The following table contains the band gaps of 8 crystals that contain arsenic. These values were obtained by calculation with optB88-vdW, run in VASP 6.6.1. Before these calculations, the structures had been relaxed using PBE. The column of mean atomic mass followed from the formula alone and was not part of the calculated results.

```
crystal     structure  mean atomic mass (u)  band gap (eV)
NbAsO4           Pnna                  38.6            2.5
In2AsO5           P-1                  48.1            1.6
Al5AsP4          Imm2                  33.4            1.5
Al4SbAs3        P-43m                  56.8            0.8
Al3GaSbAs3        R3m                  62.1            0.6
NiSnAs2           R3m                  81.8            0.0
TiSnAs2S2        Imm2                  63.4            0.0
NiAs        NiAs type                  66.8            0.0
```

On the whole, where the band gap was larger, the mean atomic mass was lower. Compared with Al5AsP4, NbAsO4 had a larger band gap, 2.5 eV against 1.5 eV, and yet a higher mean atomic mass, 38.6 u against 33.4 u, contrary to the tendency.